**Bulk modulus and Young's modulus, calculated for crystals of space group C2/m**

For 12 crystals of space group C2/m, bulk modulus and Young's modulus were calculated with MACE-MPA-0+D3(BJ) in MACE, and the table gives the results.

| crystal | bulk modulus (GPa) | Young's modulus (GPa) |
|---|---|---|
| YTaO4 | 148 | 105.94 |
| Sc4AlInN6 | 219 | 358.44 |
| As2S3 | 25 | 32.54 |
| Mg2BrCl3 | 20 | 29.58 |
| AlIn2Cu3O6 | 136 | 119.56 |
| Cs2PbSe3 | 15 | 14.91 |
| AgAsBr4 | 17 | 20.05 |
| Ti2Sn3S10 | 48 | 67.43 |
| HfSn2Se6 | 27 | 39.38 |
| YSc2N3 | 184 | 352.21 |
| Bi4Te4SeS | 36 | 47.91 |
| MgZnCl4 | 31 | 41.75 |

Of all entries, Sc4AlInN6 has the highest Young's modulus (358.44 GPa) and Cs2PbSe3 the lowest (14.91 GPa). Broadly, Young's modulus rises with bulk modulus. YTaO4 and AlIn2Cu3O6 go against this tendency. The bulk modulus of YTaO4 is 148 GPa and that of AlIn2Cu3O6 is 136 GPa, but the Young's modulus of YTaO4, 105.94 GPa, is lower than that of AlIn2Cu3O6, 119.56 GPa.